Calculations with PBEsol in VASP supplied the volume per atom and density shown here for 11 crystals with the spinel structure. Only the formula is needed for the mean atomic mass, so it is not a result of the calculations.

| crystal | volume per atom (Å³) | mean atomic mass (u) | density (g/cm³) |
|---|---|---|---|
| Al2CdSe4 | 22.63 | 69 | 5.055 |
| Co2CuS4 | 14.50 | 44 | 5.065 |
| Y2ZnSe4 | 26.14 | 80 | 5.074 |
| V2HgS4 | 19.08 | 62 | 5.354 |
| ZnCr2O4 | 10.25 | 33 | 5.402 |
| LiNb2O4 | 10.97 | 37 | 5.553 |
| Ga2CuO4 | 10.35 | 38 | 6.120 |
| Lu2CdSe4 | 26.80 | 111 | 6.888 |
| CdRh2O4 | 12.04 | 55 | 7.533 |
| PdRh2O4 | 11.60 | 54 | 7.695 |
| Au2MoO4 | 14.38 | 79 | 9.135 |

Mean atomic mass and volume per atom tend to rise together here: where the mean atomic mass is higher, the volume per atom is usually larger too. Consider CdRh2O4 and Co2CuS4. Although the mean atomic mass of CdRh2O4 is higher (55 u against 44 u), its volume per atom is smaller: 12.04 Å³ against 14.50 Å³. The 3 crystals that contain selenium have a mean volume per atom of 25.19 Å³, the others one of 12.90 Å³. Similar mean atomic mass need not mean similar volume per atom: Y2ZnSe4 (80 u, 26.14 Å³) and Au2MoO4 (79 u, 14.38 Å³) show this.